The table lists band gap, ionisation energy and electron affinity for 7 films that contain oxygen. All values were calculated with HSE06@PBE in GPAW. Geometries come from a prior relaxation with r2SCAN.

```
crystal,crystal structure,film,band gap (eV),ionisation energy (eV),electron affinity (eV)
In2O3(0001),R-3c,9.7 Å,2.80,7.47,4.68
Al2O3(11-20),R3m,4.5 Å,4.67,7.69,3.02
SiO2(110),C222_1,13.1 Å,3.99,8.17,4.18
Ag4WO4(110),I4/mmm,9.9 Å,1.13,5.10,3.97
YAsO4(110),I4_1/amd,5.0 Å,5.50,8.88,3.38
Ta2O5(010),Cmmm,6.5 Å,3.79,6.83,3.04
LaSO(110),Cmce,8.0 Å,3.02,4.38,1.37
```

Crystals with a larger band gap mostly have a higher ionisation energy as well. The trend does not hold for Al2O3(11-20) and SiO2(110). Although the band gap of Al2O3(11-20) is larger (4.67 eV versus 3.99 eV), its ionisation energy is lower (7.69 eV versus 8.17 eV). Band gap ranges from 1.13 eV for Ag4WO4(110) up to 5.50 eV for YAsO4(110).